### Data set of change in volume per atom, distance to the site's neighbours and density of states near the Fermi level for point defects in crystals that contain phosphorus

The table below contains 12 point defects in crystals that contain phosphorus. For each of them it gives the change in volume per atom, distance to the site's neighbours and density of states near the Fermi level, which were calculated with PBEsol using VASP 6.6.1.

| crystal | crystal structure | defect | change in volume (%) | mean distance to neighbours (Å) | DOS within 0.4 eV of the Fermi level (states/eV per atom) |
|---|---|---|---|---|---|
| Ca2Sc2P2C | P-6m2 | 25% Ge | 1.625 | 2.9932 | 0.29 |
| ZrOsP | P-62m | 16.7% Ta | −1.143 | 2.9468 | 0.43 |
| In2SbP | R3m | 12.5% Sn | 1.510 | 2.7545 | 0.17 |
| Nb3AsP2 | Imm2 | 25% Pb | 2.324 | 2.7316 | 0.34 |
| ZrRuP | Pnma | S-doped, cell of 24 atoms | −0.306 | 2.5905 | 0.53 |
| Nb4AsP3 | Pmm2 | 6.25% Zr, −2% biaxial strain in the (001) plane | 0.856 | 2.5866 | 0.37 |
| TaNbAsP | Imm2 | 11.1% Si | 0.328 | 2.5715 | 0.26 |
| InPd5P | P4/mmm | As-doped, cell of 28 atoms | 1.070 | 2.4642 | 0.21 |
| MoP | P6_3/mmc | 25% S | 0.020 | 2.4387 | 0.44 |
| AlGaPN | Pm | O-doped, cell of 32 atoms | 3.031 | 2.1926 | 0.09 |
| AlBP2 | C2/m | 6.25% Ge | 0.181 | 2.0335 | 0.12 |
| B8PN7 | Pm | 12.5% Si | 7.048 | 1.7536 | 0.09 |

Looking at the change in volume per atom and the density of states near the Fermi level side by side, one tends to fall as the other rises. Not every pair follows the trend. Nb3AsP2 with 25% Pb, whose change in volume per atom is larger than that of AlBP2 with 6.25% Ge (2.324 % versus 0.181 %), has a density of states near the Fermi level of 0.34 states/eV per atom, which is higher than the 0.12 states/eV per atom found for AlBP2 with 6.25% Ge.